Crystals that contain iridium, calculated density of states near the Fermi level and mean nearest-neighbour distance

The 11 crystals that contain iridium in the table come with their density of states near the Fermi level and mean nearest-neighbour distance. These are r2SCAN results from VASP. Note on the mass column: these values come from the formulas, not from the calculations.

```
crystal            DOS within 0.2 eV of the Fermi level (states/eV per atom)  mean atomic mass (u)  mean nearest-neighbour distance (Å)
PdIr3Si3Ge (Pm)                                                         0.21                105.00                                 2.41
IrWO4 (Cmmm)                                                            0.23                 73.34                                 1.97
Ni3IrSi2Ge2 (Pm)                                                        0.27                 71.22                                 2.33
Ti3Ir2W3 (Pmm2)                                                         0.58                134.95                                 2.55
LaIrP (I4_1md)                                                          0.58                120.70                                 2.63
Ir7W (Fm-3m)                                                            0.60                191.17                                 2.73
HfTiIr6 (Fm-3m)                                                         0.71                172.46                                 2.76
TiAlIr4 (F-43m)                                                         0.77                140.62                                 2.70
IrRu (WC type)                                                          0.91                146.64                                 2.68
Co4NiCu2Ir (P2/m)                                                       0.93                 76.72                                 2.49
Ti2Ir (I4/mcm)                                                          1.08                 95.98                                 2.63
```

Crystals with a higher mean atomic mass mostly have a larger mean nearest-neighbour distance as well. Ti3Ir2W3 breaks the pattern when set beside Ti2Ir. Its mean atomic mass is higher (134.95 u against 95.98 u). Its mean nearest-neighbour distance, however, is smaller (2.55 Å against 2.63 Å).